This table contains 10 point defects in crystals that contain aluminium. Their substitution energy, distance to the site's neighbours and change in volume per atom were not taken from experiment but calculated with PET-MAD-S 1.6 in UPET 0.3.1.

| crystal | crystal structure | defect | substitution energy (eV) | mean distance to neighbours (Å) | change in volume (%) |
|---|---|---|---|---|---|
| AlInB2P4 | R3m | Ge-doped, cell of 32 atoms | -0.11 | 2.3533 | 3.609 |
| NaAlGe | P4/nmm | Sn-doped, cell of 24 atoms | 0.39 | 2.7799 | 2.438 |
| GaAlP2 | Cm | In-doped, cell of 32 atoms | 0.45 | 2.5102 | 1.551 |
| TaAl3 | I4/mmm | In-doped, cell of 36 atoms | 1.07 | 2.8627 | 1.093 |
| TiAl | P4/mmm | In-doped, cell of 32 atoms | 0.48 | 2.8844 | 1.069 |
| TiTaAl6 | Cmmm | Cd-doped, +1.5% biaxial strain in the (001) plane, cell of 32 atoms | 1.36 | 2.8612 | 0.681 |
| Al3Ga3Sb2P4 | Pmm2 | Te-doped, cell of 24 atoms | -0.17 | 2.7215 | 0.392 |
| Al5Mo | R-3c | Ge-doped, cell of 36 atoms | 0.71 | 2.7808 | 0.016 |
| AlGa5As2P4 | P3m1 | Zn-doped, cell of 36 atoms | 0.27 | 2.3808 | -0.104 |
| Ti3AlC | Pm-3m | N-doped, cell of 35 atoms | -1.87 | 2.0777 | -0.469 |

The distance to the site's neighbours ranges from 2.0777 Å for N-doped Ti3AlC to 2.8844 Å for In-doped TiAl. Crystals with a larger distance to the site's neighbours tend to have a higher substitution energy as well. Against this tendency, the substitution energy of In-doped TiAl (0.48 eV) is lower than that of Cd-doped TiTaAl6 (1.36 eV), even though the distance to the site's neighbours of In-doped TiAl (2.8844 Å) is larger than that of Cd-doped TiTaAl6 (2.8612 Å). The defect energies are calculated for neutral defects, with atoms exchanged with the pure elements.